# Minimum direct gaps of crystals of the CdI2 type

We run r2SCAN calculations in GPAW on 10 crystals of the CdI2 type and collect their minimum direct gaps in the table below. Before these calculations, we relax the crystal structures with a different method, PBE+D3(BJ). We don't compute the mean atomic mass. It follows directly from the chemical formula.

```
crystal  minimum direct gap (eV)  mean atomic mass (u)
BaI2                       4.476                 130.4
HfSe2                      1.693                 112.1
SnSe2                      1.212                  92.2
ZrSe2                      1.233                  83.1
HfS2                       2.132                  80.9
HfO2                       5.433                  70.2
SnS2                       2.154                  60.9
ZrS2                       1.709                  51.8
GeS2                       1.493                  45.6
ZrO2                       4.886                  41.1
```

Knowing the minimum direct gap of a crystal here tells us little about its mean atomic mass. Compare HfSe2 and ZrS2. Their minimum direct gap is nearly equal (1.693 eV and 1.709 eV), while their mean atomic mass is clearly apart (112.1 u and 51.8 u).